### Crystals that contain potassium and their band gap, mean nearest-neighbour distance and effective electron mass

We consider here 8 crystals that contain potassium, whose band gap, mean nearest-neighbour distance and effective electron mass were computed with r2SCAN in GPAW and are listed in the table that follows.

| crystal | band gap (eV) | mean nearest-neighbour distance (Å) | electron mass (mₑ) |
|---|---|---|---|
| K2Se (antifluorite) | 2.572 | 3.31 | 0.340 |
| K2PdBr4 (P4/mmm) | 1.394 | 2.73 | 0.821 |
| K2GeF6 (Fm-3m) | 7.260 | 2.05 | 0.660 |
| K4ZnP2 (C222_1) | 1.602 | 2.84 | 0.278 |
| KNbSe3 (R3m) | 0.339 | 2.63 | 0.431 |
| K4ZnSb2 (C222_1) | 1.470 | 3.10 | 0.227 |
| KMgF3 (cubic perovskite) | 8.295 | 2.16 | 0.519 |
| KPbCl3 (cubic perovskite) | 2.377 | 3.05 | 0.276 |

The mean nearest-neighbour distance is largest for K2Se, with 3.31 Å, and smallest for K2GeF6, with 2.05 Å. In most cases, the crystal with the larger mean nearest-neighbour distance of a given pair is the one with the smaller effective electron mass. The tendency does not hold for K2Se and KPbCl3. Although the mean nearest-neighbour distance of K2Se is larger (3.31 Å as against 3.05 Å), its effective electron mass of 0.340 mₑ is larger than the 0.276 mₑ of KPbCl3. Likewise, K2PdBr4 has a larger mean nearest-neighbour distance than KMgF3 (2.73 Å and 2.16 Å respectively), but the effective electron mass of K2PdBr4, at 0.821 mₑ, is larger than that of KMgF3, at 0.519 mₑ.